**Results for point defects in crystals that contain cadmium: change in volume per atom and distance to the site's neighbours**

Calculations with PBE in VASP gave the change in volume per atom and distance to the site's neighbours of 13 point defects in crystals that contain cadmium, which are listed in the table.

| crystal | crystal structure | defect | change in volume (%) | mean distance to neighbours (Å) |
|---|---|---|---|---|
| CdSO4 | Pmn2_1 | Ga-doped, cell of 24 atoms | -0.759 | 2.29 |
| Zn3Cd2Hg3S8 | P3m1 | 11.1% Au | 0.404 | 2.53 |
| Zn3CdS4 | P3m1 | As-doped, cell of 32 atoms | 0.650 | 2.53 |
| Cd3Hg4Te7 | R3m | 4.76% P | -1.737 | 2.54 |
| CdZnS2 | P3m1 | Hg-doped, cell of 32 atoms | 0.208 | 2.55 |
| MgCd2Se3 | P3m1 | S-doped, cell of 24 atoms | -1.127 | 2.58 |
| Cd3Hg3Te2SeS3 | P31m | Au-doped, cell of 36 atoms | -1.060 | 2.63 |
| Y2CdP2Br2 | R3m | 12.5% Se | -1.441 | 2.87 |
| Cd4Te3Se | P-43m | 8.33% Bi | 0.445 | 2.88 |
| MgCdTe2 | P3m1 | 11.1% In | 1.097 | 2.98 |
| CdHgTeSe | Pmm2 | 25% Cl | 1.855 | 3.09 |
| CaZnCd | Ima2 | 12.5% Au | -1.111 | 3.09 |
| ScCd3 | P6_3/mmc | Zr-doped, cell of 24 atoms | -0.294 | 3.13 |

The change in volume per atom and the distance to the site's neighbours showed no evident connection across these crystals. Averaged over the 5 crystals that contain sulfur, the distance to the site's neighbours was 2.51 Å, against 2.90 Å for the rest. The largest distance to the site's neighbours in the table belonged to Zr-doped ScCd3 (3.13 Å), the smallest to Ga-doped CdSO4 (2.29 Å).